Calculated maximum atomic spin moment and degree of spin polarisation near the Fermi level for crystals of space group I4/m

Below are the calculated maximum atomic spin moment and degree of spin polarisation near the Fermi level of 6 crystals of space group I4/m. The calculations used RPBE as implemented in GPAW. Before these calculations, all structures were relaxed with PBEsol. The mean atomic mass in the table comes from the formula of each crystal rather than from the calculations.

| crystal | max. spin moment of an atom (μB) | degree of spin polarisation (%) | mean atomic mass (u) |
|---|---|---|---|
| TiRuPb2O6 | 1.298 | 64 | 65.9 |
| NbRuPb2O6 | 0.748 | 79 | 70.4 |
| RuGePb2O6 | 1.224 | 83 | 68.4 |
| ZrRuPb2O6 | 1.331 | 90 | 70.3 |
| HfRuPb2O6 | 1.327 | 91 | 79.0 |
| Sr2RuSnO6 | 1.402 | 100 | 49.1 |

Crystals with a higher degree of spin polarisation near the Fermi level tend to have a larger maximum atomic spin moment as well, though not in every case. The comparison of NbRuPb2O6 with TiRuPb2O6 runs against the tendency: the degree of spin polarisation near the Fermi level of NbRuPb2O6 is higher (79 % against 64 %), whereas its maximum atomic spin moment is smaller (0.748 μB against 1.298 μB).

The degree of spin polarisation near the Fermi level ranges from 64 % for TiRuPb2O6 to 100 % for Sr2RuSnO6. Within the series TiRuPb2O6 64 %, ZrRuPb2O6 90 %, HfRuPb2O6 91 %, where one element is replaced by the next one down its group, the degree of spin polarisation near the Fermi level increases every time.